**Effective hole mass and lattice parameter a computed for a set of crystals of space group I-42m**

Computed values of the effective hole mass and lattice parameter a are given for 11 crystals of space group I-42m. We used PBE within CP2K 2026.2. Unlike the other columns, the mean atomic mass comes from the formula.

| crystal | mean atomic mass (u) | hole mass (mₑ) | a (Å) |
|---|---|---|---|
| Al2GaInSb4 | 90.69 | 0.06 | 6.339 |
| Zr2HfTiO8 | 44.73 | 1.65 | 5.065 |
| Hf3SnO8 | 65.18 | 1.54 | 5.076 |
| Zr2HfTiS8 | 55.44 | 0.55 | 6.196 |
| Zr3TiO8 | 37.46 | 1.66 | 5.082 |
| ScCd2CuS4 | 57.70 | 2.08 | 5.718 |
| ZrHf2TiS8 | 62.71 | 0.53 | 6.161 |
| Ga4As3P | 66.83 | 0.07 | 5.699 |
| Zr3HfS8 | 59.05 | 0.46 | 6.252 |
| Hf3TiO8 | 59.28 | 1.61 | 5.011 |
| KLaZr2O6 | 45.64 | 1.34 | 5.785 |

Among these crystals, the effective hole mass is largest for ScCd2CuS4 (2.08 mₑ). It is smallest for Al2GaInSb4 (0.06 mₑ). Crystals with a larger effective hole mass tend to have a lower mean atomic mass. The trend is not strict. The trend does not hold for Hf3SnO8 and Zr3HfS8. Hf3SnO8 has an effective hole mass of 1.54 mₑ, which is larger than the 0.46 mₑ of Zr3HfS8. Its mean atomic mass of 65.18 u is still higher than the 59.05 u of Zr3HfS8. We separate the 5 crystals that contain oxygen from the rest. Their mean effective hole mass is 1.56 mₑ, against 0.62 mₑ for the others.

Whether every crystal here can be made is not settled by such calculations. Some of them are known only on paper.